## Crystals of space group P2: bulk modulus, formation energy and Poisson's ratio

Calculated bulk modulus, formation energy and Poisson's ratio of 8 crystals of space group P2. Method MACE-MPA-0, program MACE.

| crystal | bulk modulus (GPa) | formation energy (eV/atom) | Poisson's ratio |
|---|---|---|---|
| YScTaNbO8 | 135.5 | -3.30 | 0.345 |
| Zr2TiSi3O12 | 55.2 | -3.09 | 0.339 |
| TaNbIn2O8 | 160.3 | -2.44 | 0.326 |
| Sc2TaNbO8 | 162.2 | -3.28 | 0.322 |
| LaYNb2O8 | 136.1 | -3.26 | 0.321 |
| Si3SnO8 | 268.1 | -2.41 | 0.265 |
| ZrVMoSi6 | 181.1 | -0.43 | 0.224 |
| ZrTiV4Si12 | 179.5 | -0.47 | 0.217 |

Of all entries, ZrVMoSi6 has the highest formation energy and YScTaNbO8 the lowest formation energy, with -0.43 eV/atom and -3.30 eV/atom. Formation energy tends to fall as Poisson's ratio rises in this table. Against the trend, Zr2TiSi3O12 has a higher Poisson's ratio than Sc2TaNbO8, 0.339 against 0.322, while its formation energy of -3.09 eV/atom is higher than the -3.28 eV/atom of Sc2TaNbO8. The 3 crystals that contain zirconium have a mean formation energy of -1.33 eV/atom, the others -2.94 eV/atom.